**Crystals of two elements: calculated formation energy and volume per atom**

Gathered in the table are 12 crystals of two elements, together with their formation energy and volume per atom as calculated with VASP using revPBE.

```
crystal  structure  formation energy (eV/atom)  volume per atom (Å³)
NiP3          Im-3                     -0.2823                 15.24
Si5C3        P-43m                      0.1551                 12.83
ScPt     CsCl type                     -1.1988                 18.39
AlB2        P6/mmm                     -0.0401                  8.69
InN       wurtzite                      0.2036                 16.39
AgRu       WC type                      0.5734                 16.11
AgIr       WC type                      0.3767                 16.19
WB2         P6/mmm                     -0.0710                  8.93
HfO2      fluorite                     -3.2870                 11.04
AlPt     CsCl type                     -0.9274                 14.92
Pd2Ge     P6_3/mmc                     -0.3762                 15.62
MgB2        P6/mmm                     -0.1286                  9.77
```

Knowing the formation energy of a crystal in this set says little about its volume per atom, since the two vary without any evident pattern. Of the crystals in the table, AgRu has the highest formation energy, at 0.5734 eV/atom, while HfO2 has the lowest, at -3.2870 eV/atom. As is usual for revPBE, the calculated volumes are likely to be slightly larger than measured values, and the densities correspondingly slightly too low.